# Computed formation energy and mean nearest-neighbour distance for a set of crystals of space group P3m1

The table lists the calculated formation energy and mean nearest-neighbour distance of 11 crystals of space group P3m1. All values were obtained with PET-OMat-S in UPET.

```
crystal,formation energy (eV/atom),mean nearest-neighbour distance (Å)
BaTiSe3,-1.1868,2.7358
Al6SbN5,-1.1155,1.9793
Ti2TaSiC2,-0.8075,2.2325
Ti3Nb3Al2C4,-0.6881,2.2718
Al3NiPd,-0.6775,2.4862
ZnCd3Se4,-0.6271,2.6107
PdTeSe,-0.3239,2.6311
CoPd3Te2Se2,-0.2460,2.6520
CoNiMo,0.1987,2.5417
AlIn7Sb5N3,0.2050,2.4606
Si3Ge3C2,0.4422,2.1117
```

No consistent trend connects the mean nearest-neighbour distance with the formation energy here. Of all entries, Si3Ge3C2 has the highest formation energy (0.4422 eV/atom) and BaTiSe3 the lowest formation energy (-1.1868 eV/atom). Averaged over the 3 crystals that contain titanium, the formation energy is -0.8941 eV/atom. For the remaining crystals it is -0.2680 eV/atom.